### Computed distance to the site's neighbours, density of states near the Fermi level and substitution energy of point defects in crystals that contain sulfur

I calculated distance to the site's neighbours, density of states near the Fermi level and substitution energy for 11 point defects in crystals that contain sulfur with PBE+D3(BJ), using the unnamed plane-wave code. The results are collected in the table below.

| crystal | crystal structure | defect | mean distance to neighbours (Å) | DOS within 0.4 eV of the Fermi level (states/eV per atom) | substitution energy (eV) |
|---|---|---|---|---|---|
| TiTaMo2S8 | Pmm2 | Cl-doped, cell of 48 atoms | 2.4890 | 0.5 | −0.875 |
| Sn4Te3Se2S3 | Pm | Br-doped, cell of 24 atoms | 2.9426 | 0.3 | −0.567 |
| LiTi3S6 | P-3m1 | Zr-doped, cell of 40 atoms | 2.5208 | 0.3 | −0.405 |
| TaMo3Se2S6 | Pm | Br-doped, cell of 24 atoms | 2.6045 | 0.2 | 0.065 |
| HfNbSnS6 | P3m1 | Se-doped, cell of 36 atoms | 2.6408 | 0.2 | 0.368 |
| VMoTeS3 | P3m1 | Cr-doped, cell of 24 atoms | 2.2998 | 0.4 | 0.590 |
| PdS2 | Pbca | Cu-doped, cell of 24 atoms | 2.3524 | 0.3 | 0.615 |
| NbSbS4 | P-6m2 | W-doped, cell of 24 atoms | 2.4440 | 0.5 | 1.001 |
| NbWSe2S2 | P-6m2 | I-doped, cell of 24 atoms | 2.7648 | 0.4 | 1.460 |
| TaSnSe2S2 | Pm | As-doped, cell of 24 atoms | 2.6899 | 0.3 | 1.477 |
| TaMo3S8 | P-6m2 | Re-doped, cell of 36 atoms | 2.3885 | 0.3 | 1.504 |

I find the highest substitution energy for Re-doped TaMo3S8 (1.504 eV) and the lowest for Cl-doped TiTaMo2S8 (−0.875 eV). Within this set, the substitution energy does not follow the distance to the site's neighbours in any recognizable manner.